# Band gap and ionisation energy of sheets that contain sulfur

This table holds band gap and ionisation energy for 13 sheets that contain sulfur, each obtained from LDA calculations run in Quantum ESPRESSO 7.5. Geometry relaxation was done separately, with PBE+D3(BJ).

| crystal | form | band gap (eV) | ionisation energy (eV) |
|---|---|---|---|
| SnS2 | parallel, S over S | 1.30 | 6.90 |
| InS | parallel, S over a hollow | 1.17 | 6.30 |
| HfPtS4 | 3 layers | 0.75 | 6.20 |
| Bi2Se2S | single layer | 0.87 | 6.19 |
| HfTiS4 | 3 layers | 0.17 | 6.18 |
| ZnPS3 | 3 layers | 1.90 | 6.18 |
| WS2 | turned 180°, S over S | 1.60 | 5.74 |
| PtS2 | 2 layers | 0.69 | 5.71 |
| MoS2 | 2 layers | 1.14 | 5.65 |
| TiS3 | single layer | 0.19 | 5.60 |
| Sb2S3 | 2 layers | 1.10 | 5.58 |
| MgAl2S4 | 2 layers | 1.91 | 5.53 |
| WMoS4 | 4 layers | 0.91 | 5.44 |

No clear relation between ionisation energy and band gap appears in this table. A pair close in ionisation energy is Sb2S3 and MgAl2S4 (5.58 eV, 5.53 eV). Their band gaps are 1.10 eV and 1.91 eV.